**Overview of maximum atomic spin moment, density of states near the Fermi level and degree of spin polarisation near the Fermi level for crystals that contain manganese**

Here we collect 15 crystals that contain manganese and their maximum atomic spin moment, density of states near the Fermi level and degree of spin polarisation near the Fermi level. Every value was calculated with WC, using FLEUR MaX-R8.1. The structures used here come from an earlier relaxation with PBE.

```
crystal     structure  max. spin moment of an atom (μB)  DOS within 0.2 eV of the Fermi level (states/eV per atom)  degree of spin polarisation (%)
Mn6GaBi         P-6m2                              1.83                                                        1.0                             3.99
MnAl2Cu        P4/mmm                              2.22                                                        0.4                             3.37
MnFePdPt         Pmmm                              3.63                                                        1.1                            56.31
MnFe2Pd3       P4/mmm                              3.82                                                        0.7                            59.88
MnZnNi2          Pmmm                              3.33                                                        0.4                             4.84
MnFeCo3Ni3       P4mm                              2.97                                                        1.1                            20.84
Mn2AlB2          Cmmm                              0.38                                                        0.5                            25.42
MnNi           P4/mmm                              3.48                                                        0.7                            58.45
MnCoNi2B2        Fmm2                              2.01                                                        0.9                             1.19
MnNi4Ag3       I4/mmm                              3.61                                                        1.0                            54.80
MnZn        CsCl type                              2.86                                                        0.5                            26.80
Mn2FeNi        P4/mmm                              3.39                                                        1.0                            36.58
MnFeCoPt         Pmmm                              3.43                                                        0.8                            50.78
MnFe3Ni4       I4/mmm                              2.89                                                        1.0                            22.36
MnMoB2         I4_1md                              1.84                                                        0.5                             0.84
```

In terms of degree of spin polarisation near the Fermi level, MnMoB2 sits at the low end with 0.84 % and MnFe2Pd3 at the high end with 59.88 %. There is a rough trend that the degree of spin polarisation near the Fermi level is higher where the maximum atomic spin moment is larger. MnAl2Cu and Mn2AlB2 go the other way. Although the maximum atomic spin moment of MnAl2Cu (2.22 μB) is larger than that of Mn2AlB2 (0.38 μB), the degree of spin polarisation near the Fermi level of MnAl2Cu (3.37 %) is lower than that of Mn2AlB2 (25.42 %). With a maximum atomic spin moment of 3.33 μB for MnZnNi2 and 3.39 μB for Mn2FeNi, the two are almost equal there, yet the degree of spin polarisation near the Fermi level is 4.84 % against 36.58 %. The mean degree of spin polarisation near the Fermi level is 9.15 % for the 3 crystals that contain boron and 33.25 % for all other crystals in the table.